Using GPAW with PBE0@PBE, I calculated the minimum direct gaps of 11 crystals of space group R-3c, as listed below. Before these runs, the structures had already been relaxed with PBE. The mean atomic mass did not need a calculation and simply followed from the chemical formula.

\begin{tabular}{lrr}
\hline
crystal & minimum direct gap (eV) & mean atomic mass (u) \\
\hline
WO3 & 2.729 & 58 \\
HfPb4O6 & 3.269 & 100 \\
Y2O3 & 6.968 & 45 \\
AlF3 & 10.697 & 21 \\
ZnCO3 & 7.372 & 25 \\
Ba4HfO6 & 5.372 & 75 \\
Ca4HfO6 & 6.402 & 40 \\
LiTaO3 & 5.792 & 47 \\
CdCO3 & 6.051 & 34 \\
Sr4HfO6 & 6.119 & 57 \\
In2S3 & 1.959 & 65 \\
\hline
\end{tabular}

In terms of minimum direct gap, AlF3 was at the top with 10.697 eV and In2S3 at the bottom with 1.959 eV. The mean atomic mass and the minimum direct gap tended to move in opposite directions: where the mean atomic mass was higher, the minimum direct gap was mostly smaller.

One exception was HfPb4O6: its mean atomic mass was higher than that of In2S3 (100 u against 65 u), yet its minimum direct gap was larger (3.269 eV against 1.959 eV). With only one element replaced by the next one down its group, the minimum direct gap went down each time (Ca4HfO6 6.402 eV, Sr4HfO6 6.119 eV, Ba4HfO6 5.372 eV).